**Calculated effective electron mass and band gap for crystals of two elements**

The table gives effective electron mass and band gap for 7 crystals of two elements, calculated with PBEsol+D3 in GPAW 26.7.0. Relaxation of the structures was done earlier, with r2SCAN+D3(BJ). Mean atomic masses come from the formulas, not from the calculations.

| crystal | structure | mean atomic mass (u) | electron mass (mₑ) | band gap (eV) |
|---|---|---|---|---|
| BeCl2 | Ibam | 26.6 | 0.4 | 6.51 |
| InSe | P-6m2 | 96.9 | 0.1 | 0.30 |
| AsI3 | R-3 | 113.9 | 0.7 | 2.11 |
| AlSe | P-6m2 | 53.0 | 0.6 | 1.13 |
| BrF3 | Cmc2_1 | 34.2 | 1.5 | 2.19 |
| HgS | Pnma | 116.3 | 0.3 | 1.38 |
| GaSe | P-6m2 | 74.3 | 0.1 | 0.89 |

- A larger effective electron mass tends to go with a larger band gap, though not without exceptions.
- An exception is AsI3. Its effective electron mass, 0.7 mₑ, is larger than that of BeCl2, 0.4 mₑ, but its band gap, 2.11 eV, is smaller than the 6.51 eV of BeCl2.
- The 3 crystals that contain selenium have a mean effective electron mass of 0.3 mₑ, the others one of 0.7 mₑ.